# Calculated values of net spin moment per atom and degree of spin polarisation near the Fermi level for crystals of three elements

All values in the table below are results of calculations with PBEsol in VASP. They give the net spin moment per atom and degree of spin polarisation near the Fermi level of 12 crystals of three elements.

```
crystal	structure	net moment per atom (μB)	degree of spin polarisation (%)
Mn2ZnO6	P-31m	0.4	100.0
NiMoSi	half-Heusler	0.4	18.1
Mg2Cu3O5	I-4m2	0.1	24.8
In2CoNi2	P3m1	0.3	55.4
ZnFe3C	Pm-3m	0.8	71.7
K2OsBr6	Fm-3m	0.2	95.3
NdBC	I4mm	1.0	82.3
Fe2AsI	R3m	1.0	9.8
Li4MoO4	I4/m	0.1	56.3
Mn2Co3Au3	P-4m2	1.5	47.8
Mn3Zn5Ag2	P4/mmm	0.8	38.5
FeCo2Pd	P2_1/m	1.6	71.0
```

The highest degree of spin polarisation near the Fermi level in the table belongs to Mn2ZnO6, with 100.0 %, and the lowest to Fe2AsI, with 9.8 %. No systematic dependence of the net spin moment per atom on the degree of spin polarisation near the Fermi level can be discerned among the crystals listed.